A table of shear modulus, basal-plane thermal expansion coefficient at 300 K, elastic constant C12 and longitudinal speed of sound for crystals that contain nitrogen

In this example, UPET and PET-OMAD-S were used to calculate the shear modulus, basal-plane thermal expansion coefficient at 300 K, elastic constant C12 and longitudinal speed of sound for 6 crystals that contain nitrogen, and the results are collected in the table below.

<table>
<tr><th>crystal</th><th>structure</th><th>shear modulus (GPa)</th><th>basal-plane thermal expansion coefficient at 300 K (×10⁻⁶/K)</th><th>C12 (GPa)</th><th>longitudinal speed of sound (km/s)</th></tr>
<tr><td>TaN</td><td>I4_1md</td><td>193.51</td><td>9</td><td>180</td><td>6.12</td></tr>
<tr><td>TaNb2N3</td><td>R32</td><td>192.90</td><td>6</td><td>177</td><td>7.26</td></tr>
<tr><td>NbN</td><td>I4_1md</td><td>184.12</td><td>8</td><td>171</td><td>8.06</td></tr>
<tr><td>Y2ScGaN4</td><td>R-3m</td><td>71.71</td><td>11</td><td>137</td><td>6.83</td></tr>
<tr><td>Sc2GaN3</td><td>P-3m1</td><td>104.28</td><td>12</td><td>126</td><td>8.08</td></tr>
<tr><td>Ca2NCl</td><td>R-3m</td><td>40.98</td><td>16</td><td>34</td><td>6.32</td></tr>
</table>

- As a general pattern, the basal-plane thermal expansion coefficient at 300 K tends to be smaller where the elastic constant C12 is higher. Some crystals may not follow it.
- Looking closely, TaN and TaNb2N3 do not fit the pattern. The elastic constant C12 is 180 GPa for TaN and 177 GPa for TaNb2N3, while the basal-plane thermal expansion coefficient at 300 K is 9 ×10⁻⁶/K for TaN and 6 ×10⁻⁶/K for TaNb2N3, so the basal-plane thermal expansion coefficient at 300 K of TaN is larger.
- Among these crystals, Ca2NCl has the largest basal-plane thermal expansion coefficient at 300 K (16 ×10⁻⁶/K). The smallest value, 6 ×10⁻⁶/K, is found for TaNb2N3.